### Crystals of space group R-3m that contain scandium compared by formation energy and density of states near the Fermi level

Here are 6 crystals of space group R-3m that contain scandium, with their formation energy and density of states near the Fermi level as calculated with PBEsol using CP2K 2026.2. No calculation was needed for the mean atomic mass, which the formula determines.

| crystal | mean atomic mass (u) | formation energy (eV/atom) | DOS within 0.2 eV of the Fermi level (states/eV per atom) |
|---|---|---|---|
| YSc2 | 59.6 | 0.04 | 1.6 |
| Sc2GeTe2Se2 | 82.2 | -0.54 | 0.9 |
| ScInGeO | 62.1 | -1.07 | 0.4 |
| ScGaGeO | 50.8 | -1.27 | 0.1 |
| ScAlGeO | 40.1 | -1.48 | 0.1 |
| ScNbO2 | 42.5 | -2.35 | 0.4 |

By and large, the higher the formation energy, the higher the density of states near the Fermi level. The tendency has exceptions, among them ScGaGeO and ScNbO2. Although the formation energy of ScGaGeO is higher, at -1.27 eV/atom against -2.35 eV/atom, its density of states near the Fermi level is lower: 0.1 states/eV per atom against 0.4 states/eV per atom.